**Maximum atomic spin moments of crystals that contain selenium from calculation**

The maximum atomic spin moments shown in the table for 14 crystals that contain selenium are not measured but computed, using PBE as implemented in VASP 6.6.1. Unlike the other columns, the mean atomic mass is not computed from the calculations. It is fixed by the formula alone.

```
crystal        structure  mean atomic mass (u)  max. spin moment of an atom (μB)
GdTlTeSe             R3m                142.05                             6.758
MnZnSe2              R3m                 69.56                             4.317
MnSe               I-4m2                 66.95                             4.119
Mn2SeS              C222                 55.23                             4.051
CrSe         zinc blende                 65.48                             3.678
ZnCrSeS               Cm                 57.10                             3.344
Ga4FeAgSe8            C2                 76.74                             3.281
Al3Fe3Se4O4          R3m                 44.88                             2.904
Fe8Te6SeS           Amm2                 82.71                             1.933
TaVSe4              Cmmm                 91.30                             1.655
CaFe2Se4        I4_1/amd                 66.81                             1.561
TaVSe5                Pm                 89.54                             1.051
VWSe4               Cmmm                 91.78                             0.751
Cu2SeO5             C2/m                 35.76                             0.411
```

Of all the crystals in the table, GdTlTeSe has the largest maximum atomic spin moment, at 6.758 μB, whereas Cu2SeO5 has the smallest maximum atomic spin moment, at 0.411 μB. The maximum atomic spin moment does not appear to follow the mean atomic mass in any clear way for these crystals. The 3 crystals that contain vanadium have a mean maximum atomic spin moment of 1.152 μB, compared with 3.305 μB for the remaining ones. A close similarity in mean atomic mass does not guarantee one in maximum atomic spin moment. MnSe (66.95 u) and CaFe2Se4 (66.81 u) are a case in point, with a maximum atomic spin moment of 4.119 μB and 1.561 μB.